Calculated electron affinity and minimum direct gap for films that contain indium

This table lists the electron affinity and minimum direct gap of 18 films that contain indium. We calculate all values with PBEsol in Quantum ESPRESSO.

| crystal | crystal structure | film | electron affinity (eV) | minimum direct gap (eV) |
|---|---|---|---|---|
| GaInN2(010) | – | 12 Å, In at the surface | 4.637 | 0.517 |
| Al2Ga2InP5(11-20) | R3m | 5.9 Å | 5.069 | 0.527 |
| In2CS(11-20) | R3m | 7.6 Å | 4.377 | 0.698 |
| GaIn2AsP2(11-20) | P3m1 | 6.2 Å | 4.714 | 0.704 |
| AlGa2In2P5(010) | Cm | 5.9 Å | 4.920 | 0.816 |
| GaInCu2O4(10-10) | P-3m1 | 8.2 Å | 4.664 | 0.817 |
| InAlN2(11-20) | R3m | 8.2 Å | 4.379 | 0.856 |
| AlIn2Sb3(11-20) | P3m1 | 9.1 Å | 3.959 | 1.041 |
| In5SbAs2P2(100) | I-4m2 | 4.3 Å | 3.748 | 1.074 |
| ScInS2(11-20) | – | 7 Å, S at the surface | 4.012 | 1.146 |
| GaIn2P3(11-20) | P3m1 | 10.1 Å | 4.234 | 1.288 |
| Al2GaInN4(010) | – | 12 Å, Ga at the surface | 4.268 | 1.508 |
| ScAl3In2N6(10-10) | P31m | 14.8 Å | 3.764 | 1.702 |
| Al3In2SbAs4(11-20) | R3m | 4.2 Å | 3.736 | 1.757 |
| Ga2InAs3(110) | Cmc2_1 | 4.0 Å | 3.577 | 1.986 |
| Al4InP5(11-20) | R3m | 3.9 Å | 3.829 | 2.212 |
| InBr(010) | Cmcm | 6.0 Å | 2.684 | 2.309 |
| Li2In2SeS3(11-20) | – | 8 Å, Se at the surface | 3.950 | 2.325 |

The data show a tendency for the minimum direct gap to fall as the electron affinity rises, so crystals with a larger electron affinity mostly show a smaller minimum direct gap. Compare Li2In2SeS3(11-20) with Al3In2SbAs4(11-20): Li2In2SeS3(11-20) has a larger electron affinity (3.950 eV against 3.736 eV), and still its minimum direct gap is larger (2.325 eV against 1.757 eV). Li2In2SeS3(11-20) has the largest minimum direct gap in the table, at 2.325 eV, and GaInN2(010) has the smallest, at 0.517 eV.